**Calculated mean nearest-neighbour distance and minimum direct gap for films that contain bromine**

This brief collects calculated values of mean nearest-neighbour distance and minimum direct gap for 8 films that contain bromine. All calculations were done with PBEsol in VASP.

| crystal | crystal structure | film | mean nearest-neighbour distance (Å) | minimum direct gap (eV) |
|---|---|---|---|---|
| Cs2SnBrCl5(100) | I4mm | 3.7 Å | 2.69 | 2.837 |
| Rb3I2Br(110) | P4/mmm | 6.0 Å | 3.55 | 3.425 |
| Li2IBr(11-20) | – | 8 Å, I at the surface | 2.54 | 4.543 |
| CsSrBr3(001) | Pnma | 8.1 Å | 3.06 | 4.166 |
| AgBr(110) | rock salt | 14.0 Å | 2.77 | 0.690 |
| LiAg2BrCl2(11-20) | P3m1 | 7.7 Å | 2.44 | 2.213 |
| SrCaPBr(110) | – | 9 Å, Ca at the surface | 2.92 | 0.528 |
| CsPbBr3(100) | I4/mcm | 8.1 Å | 3.00 | 2.546 |

The largest mean nearest-neighbour distance in the table belongs to Rb3I2Br(110), at 3.55 Å, and the smallest to LiAg2BrCl2(11-20), at 2.44 Å. In this table, the mean nearest-neighbour distance and the minimum direct gap show no clear relation to each other.